A survey of silicon vacancies: computed outward shift of the neighbours and maximum shift of a host atom

The following table reports calculated values of the outward shift of the neighbours and maximum shift of a host atom for 14 silicon vacancies, obtained at the Tersoff level in LAMMPS 22 Jul 2025.

```
crystal  crystal structure                                                                                           defect  mean outward shift of neighbours (Å)  max. shift of a host atom (Å)
SiC                   P3m1                                                       Si vacancy (site 1 of 3), cell of 23 atoms                                  0.32                          0.404
Si11Ge3                 Cm                                                     Si vacancy (site 10 of 11), cell of 55 atoms                                  0.23                          0.259
Si3Ge                 Imm2      Si vacancy (next to 1 Ge and 3 Si), +1% biaxial strain in the (010) plane, cell of 31 atoms                                  0.20                          0.836
Si2Ge                   Pm                                                       Si vacancy (site 1 of 8), cell of 23 atoms                                  0.20                          0.212
Si3Ge7                 R3m                                                       Si vacancy (site 2 of 3), cell of 29 atoms                                  0.19                          0.204
SiGe                  Amm2  Si vacancy (next to 3 Ge and 1 Si), +1.5% biaxial strain in the (10-10) plane, cell of 31 atoms                                  0.18                          0.251
Si13Ge3                 Cm                                                      Si vacancy (site 2 of 13), cell of 31 atoms                                  0.17                          0.196
SiO2                  Imma                                                                     Si vacancy, cell of 35 atoms                                  0.15                          0.503
Si9Ge                  R3m                                                       Si vacancy (site 9 of 9), cell of 29 atoms                                  0.14                          0.242
SiGe2                 P3m1                                                       Si vacancy (site 1 of 2), cell of 23 atoms                                  0.13                          0.132
Si5Ge3                Amm2                                                      Si vacancy (next to 4 Ge), cell of 31 atoms                                  0.12                          0.129
Si5C                 P-6m2                                                       Si vacancy (site 4 of 5), cell of 35 atoms                                 -0.30                          0.492
Si7Ge                   Pm                                                       Si vacancy (site 4 of 7), cell of 31 atoms                                 -0.46                          1.146
Si7C                  C2/m                                                       Si vacancy (site 5 of 7), cell of 31 atoms                                 -0.50                          1.927
```

No consistent connection between the maximum shift of a host atom and the outward shift of the neighbours emerges from these data. The Si vacancy in Si5Ge3 has the smallest maximum shift of a host atom in the table, 0.129 Å, whereas that of the Si vacancy in Si7C, 1.927 Å, is the largest.